This table covers 9 crystals that contain antimony. The mean nearest-neighbour distance, density and bulk modulus shown for each were computed with GFN1-xTB, and the runs were done in tblite.

```
crystal             mean nearest-neighbour distance (Å)  density (g/cm³)  bulk modulus (GPa)
B4SbP3 (P-43m)                                    2.022              4.1              148.73
B3SbP4 (P-4m2)                                    2.062              4.0              143.28
Al2Ga2SbP3 (Pm)                                   2.420              3.7               68.79
Ga4SbP3 (Amm2)                                    2.461              4.3               65.45
AlGa3SbAsP2 (Pmm2)                                2.450              4.3               64.48
Al2Ga4SbAs3P2 (Cm)                                2.435              4.4               63.18
AlGa3SbAs3 (P3m1)                                 2.483              4.9               59.08
AlGa5SbAs5 (P3m1)                                 2.491              4.9               57.55
In6SbAs3P2 (Cm)                                   2.613              5.4               56.05
```

As a rule, the bulk modulus is lower where the mean nearest-neighbour distance is larger, with some exceptions. The trend does not hold for Ga4SbP3 and Al2Ga4SbAs3P2. With 2.461 Å against 2.435 Å, Ga4SbP3 has the larger mean nearest-neighbour distance, and still its bulk modulus, at 65.45 GPa, is higher than that of Al2Ga4SbAs3P2, at 63.18 GPa. In this table, In6SbAs3P2 has the largest mean nearest-neighbour distance, at 2.613 Å, and B4SbP3 the smallest, at 2.022 Å.